For this part of the work we calculated the band gap, effective hole mass and effective electron mass of 9 crystals that contain antimony, using GLLB-SC as implemented in GPAW, and the results are collected in the table below. All calculations start from structures that had previously been relaxed with PBE+D3(BJ).

| crystal | band gap (eV) | hole mass (mₑ) | electron mass (mₑ) |
|---|---|---|---|
| Sb2IBrO2 (P4mm) | 2.4 | 0.78 | 0.38 |
| TaSbCl8 (Cmmm) | 2.1 | 0.82 | 0.67 |
| SbAsS3 (Pmn2_1) | 1.7 | 0.74 | 0.55 |
| Sb2TeSeS (R3m) | 0.9 | 0.79 | 0.32 |
| Bi3SbTe4Se2 (Cm) | 0.7 | 0.10 | 0.13 |
| Bi3SbTe3S3 (Pm) | 0.6 | 0.24 | 0.23 |
| Bi4Sb4Te3Se3S6 (Pm) | 0.6 | 0.62 | 0.23 |
| Sb4Te4SeS (Cm) | 0.5 | 0.09 | 0.31 |
| Bi3SbTe4Se2 (Pm) | 0.4 | 0.10 | 0.11 |

Among these crystals, Sb2IBrO2 has the largest band gap, at 2.4 eV, while Bi3SbTe4Se2 (Pm) has the smallest, at 0.4 eV. As the band gap becomes larger, the effective hole mass generally becomes larger as well, though a few crystals may depart from this pattern. This tendency does not hold everywhere. Bi3SbTe4Se2 (Cm) has a larger band gap than Bi3SbTe3S3 (0.7 eV against 0.6 eV), yet its effective hole mass of 0.10 mₑ is smaller than the 0.24 mₑ of Bi3SbTe3S3. The 6 crystals that contain tellurium have a mean band gap of 0.6 eV, against 2.1 eV for the remaining ones.